### A table of formation energy, density and mean nearest-neighbour distance for crystals of three elements

Here we summarize SevenNet-l3i5 calculations in SevenNet of the formation energy, density and mean nearest-neighbour distance for 12 crystals of three elements. Only the mean atomic mass is not a calculated result. It is obtained from the chemical formula.

```
crystal          structure  mean atomic mass (u)  formation energy (eV/atom)  density (g/cm³)  mean nearest-neighbour distance (Å)
Sn2SeS                R-3m                    87                     −0.4175             5.50                                2.954
CdPtPb               P-42m                   172                     −0.2302            11.53                                2.883
NaAlGa              P4/nmm                    40                     −0.1281             2.98                                2.829
Sc6FeTe2             P-62m                    65                     −0.6492             4.92                                2.825
CoPtW2                Pmm2                   155                     −0.0744            17.71                                2.694
Fe2TeSe              P-6m2                    80                     −0.0573             7.82                                2.480
BaBiO3    cubic perovskite                    79                     −1.8050             7.55                                2.396
Zn7HgS8                 Pm                    57                     −0.7114             4.51                                2.372
Nb2CrN3               Immm                    47                     −0.6694             7.55                                2.116
WMoN2                  P-6                    77                     −0.2067            11.67                                2.015
GaAlN2                  Cm                    31                     −0.9795             4.63                                1.921
ZnSO4                  I-4                    27                     −1.4299             2.80                                1.569
```

The mean atomic mass and the mean nearest-neighbour distance tend to move in the same direction here, so crystals with a higher mean atomic mass generally have a larger mean nearest-neighbour distance. Compare BaBiO3 and NaAlGa. The mean atomic mass is higher for BaBiO3 (79 u against 40 u), but the mean nearest-neighbour distance of BaBiO3 is smaller (2.396 Å against 2.829 Å), contrary to the trend. Fe2TeSe and Sc6FeTe2 also go against the tendency. The mean atomic mass of Fe2TeSe is higher (80 u against 65 u), but its mean nearest-neighbour distance (2.480 Å) is smaller than that of Sc6FeTe2 (2.825 Å).